Films with (10-10) faces compared by surface energy, work function and mean nearest-neighbour distance

None of the values in this table are measured. The surface energy, work function and mean nearest-neighbour distance of these 12 films with (10-10) faces come from PBEsol calculations carried out in VASP 6.6.1.

```
crystal         crystal structure    film  surface energy (J/m²)  work function (eV)  mean nearest-neighbour distance (Å)
Ti3CN2(10-10)               P-3m1  10.4 Å                   3.36                3.86                                2.006
ZrHfN2(10-10)                R-3m   3.7 Å                   2.87                3.55                                2.127
RhB(10-10)              NiAs type  11.6 Å                   2.75                4.49                                2.082
NiPt(10-10)                  R-3m   6.2 Å                   2.30                5.30                                2.501
CoPd(10-10)                  R-3m   6.1 Å                   1.99                4.95                                2.447
LaInPd2(10-10)           P6_3/mmc   4.0 Å                   1.40                3.27                                2.683
LaZnNi(10-10)               P-62m   6.2 Å                   1.30                2.76                                2.637
AlCu(10-10)                  R-3m   5.6 Å                   1.24                4.44                                2.483
Al2Cu(10-10)                P-3m1  14.7 Å                   1.24                4.26                                2.496
Mg5In(10-10)                P-62m  14.4 Å                   0.80                3.50                                3.107
CdAuSn2(10-10)              P-3m1   7.8 Å                   0.59                4.25                                2.782
BaTaS3(10-10)            P6_3/mmc  11.8 Å                   0.29                3.01                                2.614
```

If we sort the table by surface energy, Ti3CN2(10-10) comes out on top with 3.36 J/m² and BaTaS3(10-10) at the bottom with 0.29 J/m². As a rule, the crystals with a larger mean nearest-neighbour distance have a lower surface energy, though the rule is not strict. The tendency does not hold everywhere. Take LaInPd2(10-10) and AlCu(10-10): LaInPd2(10-10) has the larger mean nearest-neighbour distance, 2.683 Å against 2.483 Å, but its surface energy of 1.40 J/m² is higher than the 1.24 J/m² of AlCu(10-10).